### Calculated volume per atom, lattice parameter c, density and lattice parameter b of crystals of space group Fmm2

What follows are 10 crystals of space group Fmm2 with their volume per atom, lattice parameter c, density and lattice parameter b. Every value comes from our own BEEF-vdW calculations in VASP.

\begin{tabular}{lrrrr}
\hline
crystal & volume per atom (Å³) & c (Å) & density (g/cm³) & b (Å) \\
\hline
ZnCu2PbSe2S2 & 23.599 & 11.39 & 5.5 & 8.16 \\
ZnCu2SnSe2S2 & 22.663 & 11.38 & 4.9 & 8.03 \\
TiZnCu2Se2S2 & 21.348 & 11.02 & 4.5 & 7.89 \\
AlCu2Sn3 & 20.255 & 9.45 & 7.0 & 9.43 \\
Pb2Se3S & 27.663 & 9.17 & 6.8 & 9.17 \\
Pb2SeS3 & 25.758 & 8.93 & 6.3 & 8.93 \\
ZrTa3Si2 & 16.894 & 8.82 & 11.3 & 8.95 \\
HfTa3Si2 & 16.733 & 8.80 & 12.9 & 8.92 \\
Ta3NbSi2 & 16.263 & 8.76 & 11.8 & 8.76 \\
TiTa3Si2 & 16.015 & 8.71 & 11.2 & 8.75 \\
\hline
\end{tabular}

No crystal in the table has a density above that of HfTa3Si2 (12.9 g/cm³) or below that of TiZnCu2Se2S2 (4.5 g/cm³). There is a rough trend in the table: a larger lattice parameter c mostly comes with a lower density. For ZnCu2PbSe2S2 and TiZnCu2Se2S2 the rule breaks down. The lattice parameter c is 11.39 Å for ZnCu2PbSe2S2 and 11.02 Å for TiZnCu2Se2S2, while the density is 5.5 g/cm³ for ZnCu2PbSe2S2 and 4.5 g/cm³ for TiZnCu2Se2S2, so the density of ZnCu2PbSe2S2 is higher. AlCu2Sn3 and Pb2SeS3 likewise do not follow the tendency. Although AlCu2Sn3 has the larger lattice parameter c of the two (9.45 Å versus 8.93 Å), AlCu2Sn3 has a higher density, with 7.0 g/cm³ versus 6.3 g/cm³ for Pb2SeS3. Each step down the group in TiTa3Si2 11.2 g/cm³, ZrTa3Si2 11.3 g/cm³, HfTa3Si2 12.9 g/cm³ brings a higher value of the density.